The table below lists the elastic constant C11 and mean nearest-neighbour distance of 10 crystals that contain niobium, all calculated with PET-MAD-S 1.6 in UPET.

```
crystal    structure  C11 (GPa)  mean nearest-neighbour distance (Å)
NbAl2         P6/mmm      222.3                                2.650
NbCu        I4_1/amd      172.4                                2.639
Nb3Se4        P6_3/m      112.0                                2.610
HfNbSiC          R3m      264.5                                2.346
Nb2SiC          R-3m      287.0                                2.322
Zr2Nb2CN3       R-3m      412.9                                2.241
Ta3NbC4       P4/mmm      417.0                                2.228
Ta2NbW2C5       R-3m      460.8                                2.197
TiNb2MoN4      P-6m2      489.5                                2.163
Nb2PbO6        P-31m      230.5                                2.054
```

Where the mean nearest-neighbour distance is larger, the elastic constant C11 is mostly lower. An exception to the tendency is found in Zr2Nb2CN3 and Nb2PbO6, where the mean nearest-neighbour distance is larger for Zr2Nb2CN3 (2.241 Å versus 2.054 Å) while the elastic constant C11 of Zr2Nb2CN3 is higher (412.9 GPa versus 230.5 GPa). NbAl2 has the largest mean nearest-neighbour distance in the table, 2.650 Å, and Nb2PbO6 the smallest mean nearest-neighbour distance, 2.054 Å.